This log entry collects the Debye temperature, maximum zone-centre phonon frequency without LO shift and elastic constant C12 of 10 crystals that contain indium, calculated at the PBEsol level in the unnamed plane-wave code.

<table>
<tr><th>crystal</th><th>structure</th><th>elastic Debye temperature (K)</th><th>max. phonon at Γ, no LO shift (cm⁻¹)</th><th>C12 (GPa)</th></tr>
<tr><td>ScGa2InO6</td><td>P-3m1</td><td>554</td><td>666.7</td><td>152.72</td></tr>
<tr><td>AlGaInN3</td><td>P6_3mc</td><td>550</td><td>772.5</td><td>112.84</td></tr>
<tr><td>ThIn4C4</td><td>I4/m</td><td>335</td><td>572.7</td><td>104.05</td></tr>
<tr><td>YSc2InAs4</td><td>I4/mmm</td><td>322</td><td>236.7</td><td>35.61</td></tr>
<tr><td>InCu4Au</td><td>F-43m</td><td>271</td><td>322.3</td><td>119.02</td></tr>
<tr><td>Ga5InSb6</td><td>P3m1</td><td>238</td><td>216.3</td><td>32.86</td></tr>
<tr><td>ScInW2O8</td><td>P-3m1</td><td>235</td><td>996.1</td><td>44.26</td></tr>
<tr><td>In4NiAg</td><td>P4/mmm</td><td>223</td><td>188.3</td><td>55.76</td></tr>
<tr><td>InCuAg</td><td>half-Heusler</td><td>168</td><td>186.3</td><td>77.26</td></tr>
<tr><td>In2AgBiSe2</td><td>I-4m2</td><td>153</td><td>185.9</td><td>30.69</td></tr>
</table>

As a rule, though with exceptions, the elastic constant C12 is higher in crystals whose Debye temperature is higher. Compared with InCuAg, YSc2InAs4 has a higher Debye temperature, 322 K against 168 K, and nevertheless a lower elastic constant C12, 35.61 GPa against 77.26 GPa.